Mean nearest-neighbour distance and minimum direct gap of films with (100) faces

The mean nearest-neighbour distance and minimum direct gap given below were computed for 9 films with (100) faces at the PBEsol level, with VASP used for all runs.

| crystal | crystal structure | film | mean nearest-neighbour distance (Å) | minimum direct gap (eV) |
|---|---|---|---|---|
| Sc2Al2InN5(100) | C2/m | 13.2 Å | 2.036 | 0.687 |
| AlIn2As3(100) | Imm2 | 6.3 Å | 2.519 | 0.844 |
| LaCuSO(100) | P4/nmm | 5.9 Å | 2.249 | 1.325 |
| Bi2SeO2(100) | I4/mmm | 3.9 Å | 2.270 | 1.512 |
| MgCd2Se3(100) | I-4m2 | 10.7 Å | 2.574 | 1.599 |
| Zn4CdSe5(100) | I-4m2 | 8.1 Å | 2.421 | 1.655 |
| Ta2O5(100) | Pmmn | 5.8 Å | 1.905 | 2.753 |
| BaLa2Cl8(100) | C2/m | 12.6 Å | 2.854 | 4.048 |
| NaBF4(100) | Cmcm | 6.8 Å | 1.557 | 7.910 |

The largest mean nearest-neighbour distance in the table is found for BaLa2Cl8(100) (2.854 Å), and the smallest mean nearest-neighbour distance for NaBF4(100) (1.557 Å). In this set of crystals, minimum direct gap and mean nearest-neighbour distance do not appear to be related in any clear way.